The 7 crystals of space group R3m in the table come with their minimum direct gaps. These are HSE03 results from the unnamed code. The crystal structures were relaxed beforehand with PBEsol. Mean atomic masses were not calculated. They were taken from the formulas.

| crystal | mean atomic mass (u) | minimum direct gap (eV) |
|---|---|---|
| Al5As3P2 | 42.16 | 2.819 |
| Y2ScGaN4 | 43.56 | 2.208 |
| Ga5As3P2 | 63.53 | 1.620 |
| In5As3P2 | 86.08 | 0.600 |
| AlIn4As2P3 | 72.90 | 1.049 |
| Y2ScAlN4 | 38.22 | 1.985 |
| AlGa4Sb5 | 91.47 | 0.809 |

A higher mean atomic mass mostly goes with a smaller minimum direct gap here. Al5As3P2 breaks the pattern when set beside Y2ScAlN4. Its mean atomic mass is higher (42.16 u against 38.22 u). Its minimum direct gap, however, is larger (2.819 eV against 1.985 eV). Whether each of these crystals can be made is an open question here. These calculations do not answer it. Some have never been made.